Calculations with GPAW at the PBEsol level furnish the mean nearest-neighbour distance and net spin moment per atom of the 11 crystals of space group P2/m collected in the following table.

```
crystal    mean nearest-neighbour distance (Å)  net moment per atom (μB)
TiTa2VGe4                                2.538                      0.08
NaLiV2Se4                                2.605                      0.50
FeNiPtIr                                 2.606                      1.02
HfCrCuSe4                                2.536                      0.43
Al5CoCu3                                 2.386                      0.06
Al2CoNi                                  2.479                      0.16
Al7Co5Pt2                                2.475                      0.17
CoCuPt2                                  2.621                      0.56
FeNiPd2                                  2.608                      1.09
MnFeB8                                   1.764                      0.04
MnCrB8                                   1.780                      0.05
```

The extremes of mean nearest-neighbour distance are found in CoCuPt2 (2.621 Å) and MnFeB8 (1.764 Å). On the whole, crystals with a larger net spin moment per atom also have a larger mean nearest-neighbour distance, though the tendency is not without exceptions. Compare Al7Co5Pt2 with TiTa2VGe4: the net spin moment per atom is larger for Al7Co5Pt2 (0.17 μB, against 0.08 μB), whereas the mean nearest-neighbour distance is smaller (2.475 Å, against 2.538 Å). It should be borne in mind that such calculations say nothing about whether every one of these crystals can be synthesised. Some are purely hypothetical.